Data: electron affinity, minimum direct gap, ionisation energy and surface energy relative to the bulk and H2 of 6 films with (110) faces, each value calculated in CP2K with LDA.

```
crystal,crystal structure,film,electron affinity (eV),minimum direct gap (eV),ionisation energy (eV),surface energy against bulk and H2 (J/m²)
SiGe(110),zinc blende,"3.9 Å, H-capped",2.6,2.21,4.833,0.0
GeSn(110),zinc blende,"4.3 Å, H-capped",3.0,2.01,4.767,0.2
Si(110),diamond,"9.7 Å, H-capped",3.7,1.00,4.665,0.0
Sn(110),diamond,"9.5 Å, H-capped",3.8,0.83,4.564,0.3
SiGe2Sn(110),I-42d,"6.3 Å, H-capped",3.1,1.48,4.519,0.2
Ge(110),Ia-3,"7.3 Å, H-capped",3.4,0.72,4.134,0.1
```

The minimum direct gap tends to fall as the electron affinity rises. Si(110) and Ge(110) run against this tendency. Si(110) has the larger electron affinity, 3.7 eV against 3.4 eV, but its minimum direct gap, 1.00 eV, is larger than the 0.72 eV of Ge(110). The largest minimum direct gap belongs to SiGe(110) (2.21 eV), the smallest minimum direct gap to Ge(110) (0.72 eV).